For 9 crystals that contain lanthanum, we calculated the band gap, formation energy and density with PBEsol+D3, using SIESTA 5.4.2, and collect the results here. Band gaps calculated with PBEsol+D3 are usually smaller than measured ones.

| crystal | band gap (eV) | formation energy (eV/atom) | density (g/cm³) |
|---|---|---|---|
| La2AsN (P4/mmm) | 0.0 | -1.23 | 6.5 |
| LaAlSe3 (R-3c) | 0.7 | -1.39 | 5.7 |
| KLaSn2O6 (P4/mmm) | 1.1 | -2.35 | 6.3 |
| LaAlS3 (R-3c) | 1.3 | -1.79 | 4.3 |
| KLaSn2O6 (I-42m) | 1.4 | -2.24 | 6.3 |
| LaAuO2 (R-3m) | 2.7 | -2.23 | 8.1 |
| LaB2BrO4 (P-1) | 3.7 | -2.91 | 4.7 |
| La2O3 (P-3m1) | 3.8 | -3.61 | 6.8 |
| LaB2ClO4 (P-1) | 4.6 | -2.95 | 4.2 |

The highest formation energy in the table belongs to La2AsN (-1.23 eV/atom), the lowest to La2O3 (-3.61 eV/atom). On the whole, entries whose formation energy is higher show a smaller band gap.

Compare LaAuO2 and KLaSn2O6 (P4/mmm): LaAuO2 has the higher formation energy, -2.23 eV/atom against -2.35 eV/atom, yet its band gap of 2.7 eV is larger than the 1.1 eV found for KLaSn2O6 (P4/mmm). The 6 crystals that contain oxygen have a mean formation energy of -2.71 eV/atom, the others -1.47 eV/atom.